**Comparing effective hole mass, static permittivity and Poisson's ratio across crystals that contain gallium**

In this example we look at 7 crystals that contain gallium. For each of them the table gives the effective hole mass, static permittivity and Poisson's ratio, all calculated with PBE using VASP.

| crystal | hole mass (mₑ) | static relative permittivity | Poisson's ratio |
|---|---|---|---|
| ScAlGaN3 (Imm2) | 0.48 | 79 | 0.258 |
| ScGa2BiO6 (R3) | 2.36 | 28 | 0.309 |
| ZnGa2Se4 (I-4) | 0.32 | 11 | 0.236 |
| Al5GaAs4P2 (Cm) | 0.24 | 12 | 0.252 |
| Al2Ga3AsP4 (Imm2) | 0.34 | 12 | 0.241 |
| GaP (zinc blende) | 0.20 | 13 | 0.227 |
| Sc2AlGaN4 (Cm) | 0.42 | 65 | 0.243 |

Reading down the column, we find that the Poisson's ratio is highest for ScGa2BiO6, at 0.309, and lowest for GaP, at 0.227. As a rule of thumb for this table, a higher Poisson's ratio mostly comes with a larger effective hole mass, even if not every pair of crystals follows it. Not every pair follows the trend, however. Al5GaAs4P2 has a higher Poisson's ratio than Al2Ga3AsP4, with 0.252 compared with 0.241, but its effective hole mass of 0.24 mₑ is smaller than the 0.34 mₑ of Al2Ga3AsP4. It can also help to split the table into groups. The 3 crystals that contain scandium have a mean Poisson's ratio of 0.270, while the rest have a mean of 0.239.